### Data memo: maximum shift of a host atom and outward shift of the neighbours of point defects in crystals that contain gallium

Scope: 13 point defects in crystals that contain gallium. Quantities: maximum shift of a host atom and outward shift of the neighbours. Method: PBE, run in VASP 6.6.1.

```
crystal     crystal structure                                                       defect  max. shift of a host atom (Å)  mean outward shift of neighbours (Å)
ZnGa2Te4                  I-4                   Ga vacancy (site 2 of 2), cell of 34 atoms                           0.88                                  −0.5
Ga3In3AsP5               P3m1                   In vacancy (next to 4 P), cell of 35 atoms                           0.36                                  −0.3
AlGa3In2N6                 Pm                   Ga vacancy (site 2 of 3), cell of 23 atoms                           0.25                                   0.2
Ga3InO6                    Cm                    O vacancy (site 2 of 6), cell of 29 atoms                           0.24                                  −0.1
Al5GaIn2N8               P3m1            In-on-Al antisite (site 5 of 5), cell of 48 atoms                           0.22                                   0.2
AlGa2N3                  P3m1                   Ga vacancy (site 1 of 2), cell of 23 atoms                           0.20                                   0.2
AlGaIn2O6               P-6m2                   O vacancy (next to 1 Al), cell of 29 atoms                           0.19                                   0.2
AlGa2SbAs2                 Cm            As-on-Al antisite (site 1 of 2), cell of 36 atoms                           0.17                                   0.1
Al2GaSb2As               P3m1  As-on-Al antisite (next to 1 As and 3 Sb), cell of 24 atoms                           0.17                                   0.1
Ga3SbAs2                 Imm2                          As-on-Sb antisite, cell of 30 atoms                           0.14                                  −0.1
ScAl2Ga3N6               P31m          N vacancy (next to 3 Ga and 1 Sc), cell of 35 atoms                           0.13                                  −0.1
GaIn2As2P                P3m1  Ga-on-As antisite (next to 3 Ga and 1 In), cell of 24 atoms                           0.09                                   0.0
AlGa6InN8                  Cm            Al-on-Ga antisite (site 1 of 6), cell of 32 atoms                           0.06                                  −0.1
```

Sorting by maximum shift of a host atom gives no clear ordering of the outward shift of the neighbours.